# Density of states near the Fermi level and maximum atomic spin moment of point defects in crystals that contain cobalt

For 12 point defects in crystals that contain cobalt we compute the density of states near the Fermi level and maximum atomic spin moment with PBE, using Quantum ESPRESSO, and collect the results in the table below.

```json
[
  {"crystal": "Al3CoAg2", "crystal structure": "P3m1", "defect": "B-doped, cell of 24 atoms", "DOS within 0.4 eV of the Fermi level (states/eV per atom)": 0.48, "max. spin moment of an atom (μB)": 0.07},
  {"crystal": "Ti3CoRuMo", "crystal structure": "P4mm", "defect": "16.7% Ta, +0.5% biaxial strain in the (001) plane", "DOS within 0.4 eV of the Fermi level (states/eV per atom)": 0.74, "max. spin moment of an atom (μB)": 0.49},
  {"crystal": "CoSe2", "crystal structure": "Pa-3", "defect": "12.5% Te", "DOS within 0.4 eV of the Fermi level (states/eV per atom)": 0.60, "max. spin moment of an atom (μB)": 0.90},
  {"crystal": "TaNbCo4", "crystal structure": "P-3m1", "defect": "25% Zr", "DOS within 0.4 eV of the Fermi level (states/eV per atom)": 1.45, "max. spin moment of an atom (μB)": 0.96},
  {"crystal": "Fe3CoB4", "crystal structure": "Pm", "defect": "6.25% P", "DOS within 0.4 eV of the Fermi level (states/eV per atom)": 0.74, "max. spin moment of an atom (μB)": 1.42},
  {"crystal": "TiAl5CoMo", "crystal structure": "P4/mmm", "defect": "Co-on-Al antisite (next to 8 Al and 4 Mo), cell of 32 atoms", "DOS within 0.4 eV of the Fermi level (states/eV per atom)": 0.83, "max. spin moment of an atom (μB)": 1.70},
  {"crystal": "Co23B6", "crystal structure": "Fm-3m", "defect": "C interstitial, cell of 30 atoms", "DOS within 0.4 eV of the Fermi level (states/eV per atom)": 1.05, "max. spin moment of an atom (μB)": 1.92},
  {"crystal": "Co2PdPt", "crystal structure": "Cmmm", "defect": "Pd-on-Pt antisite, cell of 32 atoms", "DOS within 0.4 eV of the Fermi level (states/eV per atom)": 1.24, "max. spin moment of an atom (μB)": 1.97},
  {"crystal": "FeCo", "crystal structure": "R-3m", "defect": "Rh-doped, cell of 32 atoms", "DOS within 0.4 eV of the Fermi level (states/eV per atom)": 1.14, "max. spin moment of an atom (μB)": 2.57},
  {"crystal": "Fe2CoNi", "crystal structure": "Pmmm", "defect": "25% Pt", "DOS within 0.4 eV of the Fermi level (states/eV per atom)": 0.95, "max. spin moment of an atom (μB)": 2.71},
  {"crystal": "Fe2Co3", "crystal structure": "I4/mmm", "defect": "10% Zn", "DOS within 0.4 eV of the Fermi level (states/eV per atom)": 0.76, "max. spin moment of an atom (μB)": 2.79},
  {"crystal": "Al4Co", "crystal structure": "R-3m", "defect": "25% Mn", "DOS within 0.4 eV of the Fermi level (states/eV per atom)": 0.51, "max. spin moment of an atom (μB)": 2.80}
]
```

Across the table, the density of states near the Fermi level and the maximum atomic spin moment vary without a recognizable pattern. If we separate the 3 crystals that contain aluminium from the rest, their mean density of states near the Fermi level is 0.61 states/eV per atom, against 0.96 states/eV per atom for the remainder.